We look at 11 crystals that contain rubidium. Their mean nearest-neighbour distance, formation energy and density were calculated with PET-OMat-S. The code was UPET. Unlike the other columns, the mean atomic mass is not computed. The formula gives it.

```
crystal	structure	mean atomic mass (u)	mean nearest-neighbour distance (Å)	formation energy (eV/atom)	density (g/cm³)
RbCd6Au4	P-6m2	140.71	2.92	-0.21	9.8
CsRb3Au7Sn2	R3m	154.27	2.98	-0.38	8.0
RbBiS2	R-3m	89.64	2.99	-0.77	5.1
Rb2PtC2	P-3m1	78.01	2.19	-0.14	4.8
Rb2HgPdI6	I4/mmm	123.93	2.99	-0.86	4.7
Rb2WI6	Fm-3m	124.02	3.07	-0.83	4.7
RbFeTe2	C2/c	99.13	2.84	-0.42	4.6
Rb3Bi	P6_3/mmc	116.35	3.81	-0.32	3.6
Rb2GaTlCl6	P4/mmm	65.77	2.82	-1.47	3.5
Rb2Li2SeS	P4mm	49.31	2.87	-1.19	3.2
Rb2CaSnBrCl5	Amm2	58.69	2.91	-1.93	2.8
```

Density and formation energy tend to go together. Where the density is higher, the formation energy is usually higher too. The tendency does not hold for RbBiS2 and Rb3Bi. The density is 5.1 g/cm³ for RbBiS2 and 3.6 g/cm³ for Rb3Bi. The formation energy is −0.77 eV/atom for RbBiS2 and −0.32 eV/atom for Rb3Bi, so lower for RbBiS2. The formation energy ranges from −1.93 eV/atom for Rb2CaSnBrCl5 to −0.14 eV/atom for Rb2PtC2.